# Volume per atom, density, Fermi velocity and Young's modulus of crystals of two elements

The table below holds the volume per atom, density, Fermi velocity and Young's modulus for 8 crystals of two elements. All values are computed with LDA in CP2K.

| crystal | volume per atom (Å³) | density (g/cm³) | mean Fermi velocity (×10⁵ m/s) | Young's modulus (GPa) |
|---|---|---|---|---|
| ZrTe2 (CdI2 type) | 28.5 | 6.72 | 5.267 | 58 |
| GePb2 (fluorite) | 28.3 | 9.51 | 8.439 | 13 |
| GeSe2 (CdI2 type) | 21.6 | 5.91 | 3.419 | 45 |
| NiSe (zinc blende) | 17.6 | 6.50 | 5.585 | 37 |
| AlAg (P-3m1) | 15.9 | 7.04 | 8.630 | 75 |
| Al2Co (antifluorite) | 14.2 | 4.40 | 5.800 | 145 |
| ZnNi3 (Cu3Au type) | 10.6 | 9.47 | 2.455 | 207 |
| Cu2C (antifluorite) | 9.7 | 7.93 | 7.039 | 204 |

I see a tendency for crystals with a larger volume per atom to have a lower Young's modulus, with some exceptions. This does not hold for ZrTe2 and NiSe: ZrTe2 has the larger volume per atom of the two, 28.5 Å³ against 17.6 Å³, and still the higher Young's modulus, 58 GPa against 37 GPa. The Young's modulus is highest for ZnNi3, at 207 GPa, and lowest for GePb2, at 13 GPa.